## Crystals that contain platinum: density of states near the Fermi level and Young's modulus

Calculations with PBE in the unnamed code give the density of states near the Fermi level and Young's modulus for the 11 crystals that contain platinum in the table below.

```
crystal      structure  DOS within 0.2 eV of the Fermi level (states/eV per atom)  Young's modulus (GPa)
InPt3       Cu3Au type                                                      0.778                    174
LaAl3Pt           I4mm                                                      0.504                    114
InPt5Pb         P4/mmm                                                      0.461                    133
Cu3Pt       Cu3Au type                                                      0.459                    149
In2Pt           I4/mcm                                                      0.382                     87
Li2InPt          F-43m                                                      0.363                     58
Ni3PtSi3Ge          Pm                                                      0.332                    186
Li2CdPt          F-43m                                                      0.314                     33
Li2PtSb          F-43m                                                      0.314                     78
Al2CoPt        Heusler                                                      0.298                    202
Pt2SiGe           Pmma                                                      0.184                    172
```

Knowing the density of states near the Fermi level of a crystal in this table tells us little about its Young's modulus. The Young's modulus ranges from 33 GPa for Li2CdPt up to 202 GPa for Al2CoPt. Splitting the table in two, we find a mean Young's modulus of 56 GPa for the 3 crystals that contain lithium and of 152 GPa for the rest.